Crystals that contain silicon, calculated minimum optical phonon frequency, density and minimum direct gap

The table lists minimum optical phonon frequency, density and minimum direct gap for 6 crystals that contain silicon, calculated with PBEsol in VASP 6.6.1.

```
crystal             min. optical phonon at Γ (cm⁻¹)  density (g/cm³)  minimum direct gap (eV)
ZrSiGeN4 (Cm)                                −49.86            5.409                    0.254
SiP2O7 (P6_3/m)                               95.30            2.862                    6.000
HfSiSe4 (I4_1/amd)                           −41.20            6.014                    0.888
SiSn2PbO8 (Cmmm)                              84.34            7.279                    0.183
SiGe3O8 (Cmmm)                               167.51            5.740                    2.227
GaSiP (R3m)                                   70.34            3.555                    1.229
```

The highest density is found for SiSn2PbO8 and the lowest density for SiP2O7, at 7.279 g/cm³ and 2.862 g/cm³. A higher density generally goes with a smaller minimum direct gap in this set. An exception: the density of HfSiSe4 is higher than that of ZrSiGeN4 (6.014 g/cm³ against 5.409 g/cm³), whereas its minimum direct gap is larger (0.888 eV against 0.254 eV). In the phonon table, a negative frequency stands for an imaginary one. Any structure that has such a frequency is not stable in this form.